**Crystals of space group Cm: volume per atom, effective electron mass and band gap**

For 14 crystals of space group Cm, the volume per atom, effective electron mass and band gap were calculated with r2SCAN using VASP, and the results are given below. The mean atomic mass was not a result of the calculations. It followed directly from the formula.

| crystal | mean atomic mass (u) | volume per atom (Å³) | electron mass (mₑ) | band gap (eV) |
|---|---|---|---|---|
| MgZnSi2GeO8 | 26.65 | 10.6 | 0.397 | 3.12 |
| Mg7Te5SeS | 65.65 | 30.7 | 0.226 | 2.71 |
| MgZnSi2O6 | 24.18 | 9.7 | 0.386 | 2.45 |
| Cs2Y2Hg2Se3S3 | 98.16 | 30.8 | 0.302 | 2.03 |
| Al5Sb4As | 69.69 | 28.1 | 0.328 | 1.35 |
| Cd3SeS2 | 80.05 | 26.6 | 0.135 | 1.34 |
| MgSiGeSnN4 | 37.47 | 12.6 | 0.602 | 1.33 |
| MgZn6CdO8 | 41.06 | 12.4 | 0.202 | 1.28 |
| MgCd6Te6Se | 110.24 | 34.1 | 0.110 | 1.26 |
| Cd5Se2S3 | 81.62 | 26.8 | 0.125 | 1.25 |
| MgCd2HgSe4 | 95.70 | 28.4 | 0.105 | 1.01 |
| CdHg3Pb2Te4Se2 | 149.74 | 33.8 | 0.236 | 0.83 |
| Cd3HgSe2S2 | 94.99 | 27.3 | 0.085 | 0.76 |
| Ga3In2As5 | 81.34 | 24.9 | 0.029 | 0.42 |

The calculated band gap was largest for MgZnSi2GeO8 (3.12 eV) and smallest for Ga3In2As5 (0.42 eV). Crystals with a larger band gap mostly had a larger effective electron mass as well.

Mg7Te5SeS was an exception when compared with MgSiGeSnN4. Its band gap was larger, 2.71 eV against 1.33 eV, and yet its effective electron mass was smaller, 0.226 mₑ against 0.602 mₑ. The comparison of Cd3SeS2 with CdHg3Pb2Te4Se2 gave another exception. Cd3SeS2 had the larger band gap, at 1.34 eV against 0.83 eV, and yet its effective electron mass was smaller, at 0.135 mₑ against 0.236 mₑ. A similar band gap did not mean a similar effective electron mass: Al5Sb4As and MgSiGeSnN4 had 1.35 eV and 1.33 eV, yet 0.328 mₑ and 0.602 mₑ. The 3 crystals that contain silicon had a mean band gap of 2.30 eV, the others one of 1.29 eV.